### Crystals of space group R-3c that contain oxygen: volume per atom and lattice parameter c

For 6 crystals of space group R-3c that contain oxygen, I calculated the volume per atom and lattice parameter c with PBE+D3, using Quantum ESPRESSO. The values are collected below.

| crystal | volume per atom (Å³) | c (Å) |
|---|---|---|
| Al2O3 | 8.69 | 13.084 |
| MgCO3 | 9.50 | 15.092 |
| ZnCO3 | 9.61 | 15.076 |
| CdCO3 | 11.83 | 16.374 |
| CaCO3 | 12.47 | 17.091 |
| CaSiO3 | 13.96 | 16.482 |

At the upper end of the volume per atom values is CaSiO3 with 13.96 Å³. At the lower end is Al2O3 with 8.69 Å³. The volume per atom and the lattice parameter c broadly rise together. Crystals with a larger volume per atom mostly also have a larger lattice parameter c. This does not hold for ZnCO3 and MgCO3. Although the volume per atom of ZnCO3 is larger (9.61 Å³ compared with 9.50 Å³), its lattice parameter c is smaller (15.076 Å compared with 15.092 Å).